The following values of change in volume per atom and distance to the site's neighbours for 18 point defects in crystals that contain lead are calculated, not measured. The calculations used PBE as implemented in VASP.

```
crystal      crystal structure                                              defect  change in volume (%)  mean distance to neighbours (Å)
CdPb2SeS2                 P3m1                          Ga-doped, cell of 24 atoms                  −0.7                            2.809
SnPb3Se4                  R-3m                          Na-doped, cell of 32 atoms                  −1.5                            3.081
Ba2SrPbO                P4/mmm     25% Zr, +3.6% biaxial strain in the (001) plane                  −1.9                            2.068
SiGePbC                   P3m1  12.5% As, −2.4% biaxial strain in the (0001) plane                   1.1                            2.464
Pb2TeSe                     Pm                          Au-doped, cell of 24 atoms                  −1.9                            2.993
Ag2PbO2                   C2/c                                            12.5% Mg                  −0.1                            1.925
Pb3SeS2                   Cmmm                                            16.7% In                  −2.0                            2.998
SnPbTe2                   R-3m                                              25% Sb                  −1.3                            3.202
SrCa2MgPb2              Pmn2_1                                            12.5% Ga                  −1.4                            3.104
InPbTe2                   R-3m                          Sb-doped, cell of 28 atoms                   0.9                            3.121
ZrTiPb2O6                 Pmm2                                             16.7% P                  18.8                            2.808
PbS                  rock salt                                              25% Au                  −0.4                            2.953
Pb6SeS5                  P-3m1                                            16.7% Cu                  −4.5                            2.867
RbPb2PBr2                P-6m2                          Ge-doped, cell of 24 atoms                   0.9                            3.036
TaPbSe2                  P-6m2                                             11.1% W                  −0.5                            2.575
Mg3PbTe2Se2                R3m                          Ag-doped, cell of 32 atoms                   0.0                            2.924
Pb6Se5S                   P2/m                                            16.7% In                  −2.2                            3.015
Nb6SnPb                   Pm-3                          In-doped, cell of 32 atoms                   0.1                            2.989
```

Of the crystals listed, SnPbTe2 with 25% Sb has the largest distance to the site's neighbours (3.202 Å) and Ag2PbO2 with 12.5% Mg the smallest (1.925 Å). In this table there is no clear relation between the change in volume per atom and the distance to the site's neighbours. Averaged over the 3 crystals that contain oxygen, the distance to the site's neighbours is 2.267 Å, compared with 2.942 Å for the others.